The data set covers 12 crystals that contain silicon. Their density and mean nearest-neighbour distance are computed values, from PET-OMat-S calculations run in UPET. Mean atomic masses are included for reference and are derived from the formulae, not from the calculations.

```
crystal     structure  density (g/cm³)  mean nearest-neighbour distance (Å)  mean atomic mass (u)
Si6GeSn2C3         P1            4.016                               1.9496                  42.9
Si3Ge8Sn3          Cm            4.768                               2.4930                  73.0
Mn2CdSiO6       P-3m1            5.008                               1.8996                  34.6
CrSi            P2_13            5.507                               2.3164                  40.0
Hf2Si3C5          R3m            6.524                               1.9550                  50.1
Zr2HfNbSi4       Pmm2            6.684                               2.6853                  70.8
Si3Pb3N8           Pm            6.821                               1.8638                  58.4
Cr6SiSnB          P-6            7.046                               2.2957                  52.2
VMo4Si2Ge      I4/mcm            8.120                               2.5295                  70.4
Hf2Ni3Si4        Cmce            8.799                               2.4210                  71.7
Ta8Si7C         Fm-3m           10.418                               2.4289                 103.5
PtIr3Si4         P4mm           12.874                               2.4223                 110.5
```

There is a broad tendency for a larger mean nearest-neighbour distance to go with a higher mean atomic mass. The trend does not hold for CrSi and Si3Pb3N8. Although CrSi has the larger mean nearest-neighbour distance of the two (2.3164 Å versus 1.8638 Å), its mean atomic mass of 40.0 u is lower than that of Si3Pb3N8 (58.4 u). A further case is Zr2HfNbSi4, whose mean nearest-neighbour distance (2.6853 Å) is larger than that of PtIr3Si4 (2.4223 Å) but whose mean atomic mass (70.8 u) is lower than that of PtIr3Si4 (110.5 u). Zr2HfNbSi4 has the largest mean nearest-neighbour distance of all entries, at 2.6853 Å. At the other end is Si3Pb3N8, with 1.8638 Å. For Hf2Ni3Si4 and Ta8Si7C, the mean nearest-neighbour distance is much the same, 2.4210 Å as against 2.4289 Å. The mean atomic mass is not: 71.7 u for Hf2Ni3Si4 and 103.5 u for Ta8Si7C. Calculations of this kind cannot tell whether every crystal listed here can be made. Some are known only as theoretical structures.